# Crystals that contain lead: volume per atom, formation energy, density and minimum direct gap

The table lists the volume per atom, formation energy, density and minimum direct gap of 11 crystals that contain lead. All values were calculated with r2SCAN+rVV10 in the unnamed plane-wave code.

| crystal | structure | volume per atom (Å³) | formation energy (eV/atom) | density (g/cm³) | minimum direct gap (eV) |
|---|---|---|---|---|---|
| Zr2Pb3O7 | I4/mmm | 15.0 | −2.426 | 8.448 | 2.422 |
| Pb3Se2S | Immm | 28.0 | −0.694 | 8.013 | 0.566 |
| BaTi2PbO6 | P4/mmm | 12.4 | −3.038 | 7.206 | 2.277 |
| SnPb2Se3 | P-3m1 | 28.2 | −0.593 | 7.547 | 0.169 |
| SnPbF4 | P4/nmm | 15.6 | −2.531 | 7.120 | 3.793 |
| CaZr2PbO6 | Pmm2 | 14.2 | −3.136 | 6.133 | 3.748 |
| TaAlPb2O6 | Amm2 | 12.1 | −2.485 | 9.833 | 1.890 |
| Ba2TiPbO6 | Amm2 | 14.4 | −2.724 | 7.215 | 1.652 |
| ZnPbSe2 | P-6m2 | 30.7 | −0.480 | 5.822 | 0.555 |
| PbI2 | P6_3mc | 42.4 | −1.009 | 6.014 | 2.593 |
| CaZr2PbO6 | P4/mmm | 14.0 | −3.083 | 6.223 | 3.374 |

SnPbF4 has the largest minimum direct gap, 3.793 eV. SnPb2Se3 has the smallest minimum direct gap, 0.169 eV. A trend links the two properties. When the minimum direct gap is larger, the formation energy is usually lower. Compare PbI2 with Ba2TiPbO6. The minimum direct gap of PbI2 is larger, at 2.593 eV against 1.652 eV. But its formation energy is higher, at −1.009 eV/atom against −2.724 eV/atom. For the 3 crystals that contain selenium, the minimum direct gap averages 0.430 eV. The remaining crystals average 2.719 eV.